This entry records the maximum gap near the Fermi level, change in volume per atom and maximum atomic spin moment of 8 point defects in crystals that contain oxygen. The values came from PBEsol calculations run in VASP.

```
crystal   crystal structure                                            defect  max. gap near the Fermi level (eV)  change in volume (%)  max. spin moment of an atom (μB)
LaCrO3                 R-3c                        Ti-doped, cell of 40 atoms                                 0.9                 0.770                             2.574
LiNbO3                  R3c                        Cr-doped, cell of 40 atoms                                 1.8                −1.458                             0.946
HfSnO4                 Cmmm  6.25% N, −0.8% biaxial strain in the (010) plane                                 1.5                 0.127                             0.507
ZrHf3O8                Amm2                        La-doped, cell of 24 atoms                                 3.9                 6.856                             0.342
Mg4Zn3O7                R3m                                           4.76% N                                 2.0                 0.257                             0.319
La2SO2                P-3m1    25% As, +3% biaxial strain in the (0001) plane                                 1.9                 1.776                             0.310
HfO2                 P2_1/c                                           12.5% F                                 3.5                 3.079                             0.209
SiO2                 P3_121                         B-doped, cell of 27 atoms                                 5.5                −3.727                             0.200
```

B-doped SiO2 came out with the largest maximum gap near the Fermi level (5.5 eV), while Ti-doped LaCrO3 had the smallest maximum gap near the Fermi level (0.9 eV). The table showed a tendency for the maximum atomic spin moment to be smaller in crystals whose maximum gap near the Fermi level was larger. Against this tendency, the maximum atomic spin moment of La-doped ZrHf3O8 (0.342 μB) was larger than that of La2SO2 with 25% As (0.310 μB), even though La-doped ZrHf3O8 had the larger maximum gap near the Fermi level (3.9 eV against 1.9 eV).